Calculated band gap and elastic constant C12 for crystals that contain sulfur

Each row below is one of 11 crystals that contain sulfur, with its band gap and elastic constant C12 as calculated by Quantum ESPRESSO 7.5 using PBEsol.

| crystal | structure | band gap (eV) | C12 (GPa) |
|---|---|---|---|
| Sc2SeSO | P6_3mc | 0.357 | 82 |
| ZnS | R3m | 2.115 | 60 |
| Y2ZnS4 | spinel | 0.511 | 57 |
| SrAg2S2 | P-3m1 | 0.731 | 47 |
| MgZnCdS3 | P3m1 | 1.669 | 47 |
| FeS2 | Pa-3 | 0.252 | 46 |
| Mg3Se2S | P3m1 | 2.555 | 40 |
| ZnCd3S4 | P-4m2 | 1.126 | 38 |
| Cd3SeS2 | I-4m2 | 0.738 | 37 |
| MgZn2Se2S | I-4m2 | 1.832 | 31 |
| VS | rock salt | 0.000 | 7 |

If you compare elastic constant C12 with band gap row by row, no consistent trend shows up.

As is usual for PBEsol, the calculated band gaps are likely somewhat smaller than measured ones.